### Summary: minimum direct gaps of crystals of three elements

I calculated the minimum direct gaps of 9 crystals of three elements with HSE06@PBE, using GPAW 26.7.0, and the values are collected below. All structures come from an earlier relaxation with r2SCAN. Only the mean atomic mass is not a calculated quantity here, since it follows from the formula.

| crystal | structure | minimum direct gap (eV) | mean atomic mass (u) |
|---|---|---|---|
| Ba2SO | P4/mmm | 3.03 | 81 |
| Ga4As3F3 | Cm | 1.64 | 56 |
| Ga2InN3 | P6_3mc | 1.65 | 49 |
| Cs3ZnBr5 | I4/mcm | 4.94 | 96 |
| BiOF | Pbcm | 4.45 | 81 |
| Sr2ZnAs2 | I4/mmm | 1.31 | 78 |
| Cs2IBr | P4/mmm | 4.74 | 118 |
| CsClO4 | F-43m | 7.48 | 39 |
| AlIn2Sb3 | Imm2 | 0.78 | 104 |

The minimum direct gap ranges from 0.78 eV for AlIn2Sb3 to 7.48 eV for CsClO4. Across these crystals, the mean atomic mass shows no clear dependence on the minimum direct gap. Taking the 3 crystals that contain caesium separately, I get a mean minimum direct gap of 5.72 eV. The other crystals average 2.14 eV.